## Crystals of space group P3m1: density and volume per atom

Calculations with PBE, performed in VASP 6.6.1, yield the density and volume per atom of the 10 crystals of space group P3m1 listed below. No calculation enters the mean atomic mass, which is given by the formula of each crystal.

```
crystal   density (g/cm³)  volume per atom (Å³)  mean atomic mass (u)
Li3CuAu2             8.23                 16.09                  79.7
ZnBe3Se              3.91                 14.55                  34.3
ZrNb2N3              6.26                 14.09                  53.2
Mg6ZrN               2.55                 20.45                  31.4
SiGe3                4.47                 22.86                  61.5
AlGa3N2              5.22                 14.00                  44.0
ZrNb2N4              5.91                 13.36                  47.6
In3BiP2              5.57                 30.58                 102.6
MgO                  2.75                 12.17                  20.2
Ge5Sn                5.13                 26.00                  80.3
```

Of all crystals listed, In3BiP2 has the largest volume per atom (30.58 Å³) and MgO the smallest (12.17 Å³). Crystals with a higher mean atomic mass tend to have a larger volume per atom as well. The tendency does not hold for ZrNb2N3 and Mg6ZrN. With a mean atomic mass of 53.2 u, ZrNb2N3 exceeds Mg6ZrN (31.4 u), but the volume per atom of ZrNb2N3, 14.09 Å³, is smaller than that of Mg6ZrN, 20.45 Å³. The tendency is also violated by ZrNb2N4 relative to ZnBe3Se. With 47.6 u, the mean atomic mass of ZrNb2N4 is higher than the 34.3 u of ZnBe3Se, whereas the volume per atom of ZrNb2N4 is smaller, at 13.36 Å³ against 14.55 Å³. The mean atomic mass hardly distinguishes Li3CuAu2 from Ge5Sn (79.7 u against 80.3 u). The volume per atom, however, is 16.09 Å³ for Li3CuAu2 and 26.00 Å³ for Ge5Sn.